Computed values for crystals that contain sulfur: formation energy, density and volume per atom

The formation energy, density and volume per atom of 15 crystals that contain sulfur are shown below. They were computed with VASP 6.6.1 at the PBE+D3(BJ) level. The mean atomic mass comes from the formula alone, not from the calculations.

```
crystal,structure,formation energy (eV/atom),density (g/cm³),mean atomic mass (u),volume per atom (Å³)
W3MoSe2S6,P3m1,-0.8570,7.69,83.1,18.0
TaIrS4,P2/m,-0.7679,7.62,83.6,18.2
Hf4Te2Se3S3,Pm,-1.3214,7.24,108.5,24.9
ZrHfSe3S,Pm,-1.4215,6.29,89.8,23.7
BiSb3TeSe2S3,Cm,-0.2743,6.05,95.6,26.2
VPtS4,P2/m,-0.6019,5.97,62.4,17.4
Sb4Te3S3,R3m,-0.2426,5.90,96.6,27.2
NbPtMo2S8,P-6m2,-0.7284,5.69,61.4,17.9
ZrHf2SnS8,P2/m,-1.3597,5.19,68.6,22.0
Ga6In6TeSe9S2,P31m,-0.4868,5.13,83.7,27.1
Zn2Sn3S5,I4/mmm,-0.5077,5.04,64.7,21.3
Sn3Se2S4,P-1,-0.4733,5.02,71.4,23.6
NbGaSe2S2,Pm,-0.6576,4.93,64.1,21.6
Ti3ReS8,P-6m2,-1.0526,4.52,48.9,18.0
As2S3,P-1,-0.1854,3.46,49.2,23.6
```

Sb4Te3S3 has the largest volume per atom in the table (27.2 Å³). The smallest belongs to VPtS4 (17.4 Å³). The mean atomic mass and the volume per atom tend to rise together. A higher mean atomic mass usually goes with a larger volume per atom.

Compare W3MoSe2S6 and As2S3. The mean atomic mass is 83.1 u for W3MoSe2S6 and 49.2 u for As2S3. The volume per atom is 18.0 Å³ for W3MoSe2S6 and 23.6 Å³ for As2S3. So W3MoSe2S6 has the higher mean atomic mass but the smaller volume per atom. The 4 crystals that contain tellurium have a mean volume per atom of 26.4 Å³. The others have a mean of 20.5 Å³. Whether all of these crystals can be made is not shown by such calculations. Some of them exist only on paper.